For 12 crystals that contain iodine, volume per atom, band gap and density were calculated with PBE+D3(BJ) using GPAW and are tabulated below. The formula alone gives the mean atomic mass. It is not a calculated result.

```json
[
  {"crystal": "PI3 (R-3)", "volume per atom (Å³)": 35.56, "band gap (eV)": 1.93, "mean atomic mass (u)": 103, "density (g/cm³)": 4.81},
  {"crystal": "LuNbP2I2 (Pm)", "volume per atom (Å³)": 26.42, "band gap (eV)": 1.03, "mean atomic mass (u)": 97, "density (g/cm³)": 6.11},
  {"crystal": "ZnAl2P2I2 (Fmm2)", "volume per atom (Å³)": 26.58, "band gap (eV)": 0.75, "mean atomic mass (u)": 62, "density (g/cm³)": 3.88},
  {"crystal": "SrPbAsI (Pmm2)", "volume per atom (Å³)": 45.27, "band gap (eV)": 0.18, "mean atomic mass (u)": 124, "density (g/cm³)": 4.55},
  {"crystal": "NbBiI (P3m1)", "volume per atom (Å³)": 26.81, "band gap (eV)": 0.00, "mean atomic mass (u)": 143, "density (g/cm³)": 8.85},
  {"crystal": "CuI2 (P4/mmm)", "volume per atom (Å³)": 37.64, "band gap (eV)": 0.00, "mean atomic mass (u)": 106, "density (g/cm³)": 4.67},
  {"crystal": "CuIO4 (I-42m)", "volume per atom (Å³)": 14.39, "band gap (eV)": 0.00, "mean atomic mass (u)": 42, "density (g/cm³)": 4.89},
  {"crystal": "Cu2PI (P3m1)", "volume per atom (Å³)": 21.53, "band gap (eV)": 0.00, "mean atomic mass (u)": 71, "density (g/cm³)": 5.50},
  {"crystal": "TaBi2SbI2 (P-6m2)", "volume per atom (Å³)": 28.48, "band gap (eV)": 0.00, "mean atomic mass (u)": 162, "density (g/cm³)": 9.47},
  {"crystal": "BiI (rock salt)", "volume per atom (Å³)": 36.58, "band gap (eV)": 0.00, "mean atomic mass (u)": 168, "density (g/cm³)": 7.62},
  {"crystal": "NbAsI (P3m1)", "volume per atom (Å³)": 23.04, "band gap (eV)": 0.00, "mean atomic mass (u)": 98, "density (g/cm³)": 7.08},
  {"crystal": "NbSbI (P3m1)", "volume per atom (Å³)": 25.38, "band gap (eV)": 0.00, "mean atomic mass (u)": 114, "density (g/cm³)": 7.45}
]
```

Crystals with a higher mean atomic mass mostly have a larger volume per atom. Compared with CuI2, NbBiI has the higher mean atomic mass (143 u against 106 u), yet its volume per atom of 26.81 Å³ is smaller than the 37.64 Å³ of CuI2. The volume per atom ranges from 14.39 Å³ for CuIO4 to 45.27 Å³ for SrPbAsI. Along NbAsI 23.04 Å³, NbSbI 25.38 Å³, NbBiI 26.81 Å³, where one element descends its group, the volume per atom rises steadily.